**Calculated volume per atom, minimum direct gap and lattice parameter c of crystals of space group Pnnm**

Using CP2K with LDA, we calculated the volume per atom, minimum direct gap and lattice parameter c of 6 crystals of space group Pnnm. Here are the numbers. The mean atomic mass is not a calculated result. It follows directly from the formula. As is usual for LDA, volumes run slightly small and densities slightly large compared with measurements.

| crystal | volume per atom (Å³) | minimum direct gap (eV) | mean atomic mass (u) | c (Å) |
|---|---|---|---|---|
| CaCl2 | 25.768 | 5.17 | 36.99 | 4.0946 |
| AlSe | 25.251 | 1.64 | 52.98 | 3.7672 |
| CdCl2 | 23.470 | 2.58 | 61.10 | 3.8730 |
| InS | 22.432 | 1.39 | 73.44 | 3.9187 |
| FeSe2 | 15.710 | 0.86 | 71.26 | 3.5280 |
| GaHO2 | 7.612 | 3.61 | 25.68 | 2.9541 |

The minimum direct gap is largest for CaCl2 (5.17 eV) and smallest for FeSe2 (0.86 eV). As a rule of thumb for this table, the larger the minimum direct gap, the lower the mean atomic mass, although the trend is not strict. For CaCl2 against GaHO2 it works the other way: the larger minimum direct gap belongs to CaCl2 (5.17 eV against 3.61 eV), but the mean atomic mass of CaCl2 is higher (36.99 u against 25.68 u).